Using GPAW with PBEsol, we calculated the minimum direct gap, effective hole mass and effective electron mass of 16 crystals of space group P-4m2. The table summarises these values. We should keep in mind that the mean atomic mass comes from the formula alone, not from the calculations.

| crystal | minimum direct gap (eV) | hole mass (mₑ) | mean atomic mass (u) | electron mass (mₑ) |
|---|---|---|---|---|
| LiInSe2 | 1.2 | 0.396 | 69.93 | 0.15 |
| Rb2Ge2Br3Cl3 | 0.3 | 0.031 | 66.23 | 0.08 |
| ZnPbSe2 | 1.1 | 0.413 | 107.63 | 0.28 |
| Al2AsP | 1.3 | 0.282 | 39.96 | 0.29 |
| CaZnO2 | 1.8 | 3.192 | 34.36 | 0.27 |
| Zn4Te3Se | 1.1 | 0.194 | 90.41 | 0.09 |
| Al2PN | 1.7 | 0.478 | 24.74 | 0.33 |
| KTiCuN2 | 1.3 | 1.512 | 35.70 | 0.45 |
| AgGaS2 | 0.5 | 0.244 | 60.43 | 0.11 |
| ScAlAs2 | 1.2 | 0.851 | 55.45 | 0.46 |
| ZrSeO | 0.8 | 0.518 | 62.06 | 0.46 |
| SiC3 | 1.6 | 0.442 | 16.03 | 0.47 |
| LiIn3P2Te2 | 0.7 | 0.230 | 83.57 | 0.09 |
| GaBP2 | 0.7 | 0.239 | 35.62 | 0.25 |
| NbInO4 | 2.3 | 1.554 | 45.29 | 0.68 |
| TaVCu6Se8 | 1.1 | 0.572 | 77.81 | 1.31 |

The largest minimum direct gap in the table belongs to NbInO4 (2.3 eV). The smallest minimum direct gap belongs to Rb2Ge2Br3Cl3 (0.3 eV). Crystals with a larger minimum direct gap mostly have a larger effective hole mass as well, although this is a tendency rather than a strict rule.

Not every pair follows this. Although Al2AsP has a larger minimum direct gap than ZrSeO (1.3 eV against 0.8 eV), its effective hole mass is smaller (0.282 mₑ against 0.518 mₑ). A similar case involves SiC3 and ScAlAs2. Comparing the two, SiC3 has the larger minimum direct gap at 1.6 eV, whereas ScAlAs2 has 1.2 eV. Even so, the effective hole mass of SiC3 is smaller than that of ScAlAs2, 0.442 mₑ against 0.851 mₑ.